Computed distance to the site's neighbours and change in volume per atom for point defects in crystals that contain silicon

We calculated the distance to the site's neighbours and change in volume per atom of 8 point defects in crystals that contain silicon with MACE-MPA-0+D3(BJ), using MACE 0.3.16, and the results are given below.

| crystal | crystal structure | defect | mean distance to neighbours (Å) | change in volume (%) |
|---|---|---|---|---|
| ZrPtSi | half-Heusler | Ge-doped, cell of 24 atoms | 2.66 | 0.48 |
| SiC | R3m | 3.57% Se | 1.95 | 0.71 |
| SiS2 | Ibam | As-doped, cell of 36 atoms | 2.34 | 1.12 |
| SiGeSnN4 | Pm | B-doped, cell of 28 atoms | 1.79 | 0.26 |
| MgSiAs2 | I-42d | Ga-doped, cell of 32 atoms | 2.44 | 1.14 |
| Ti3Si3N8 | P-6 | Sb-doped, cell of 42 atoms | 1.99 | 1.20 |
| MoSi2 | P6_222 | 5.56% P | 2.60 | -0.32 |
| MgZnSi2As4 | I-4 | 25% Ga | 2.43 | 2.21 |

Across the table, the distance to the site's neighbours gave no clear indication of the change in volume per atom. With almost equal distance to the site's neighbours (2.44 Å for Ga-doped MgSiAs2, 2.43 Å for MgZnSi2As4 with 25% Ga), the two differed clearly in change in volume per atom, at 1.14 % and 2.21 %.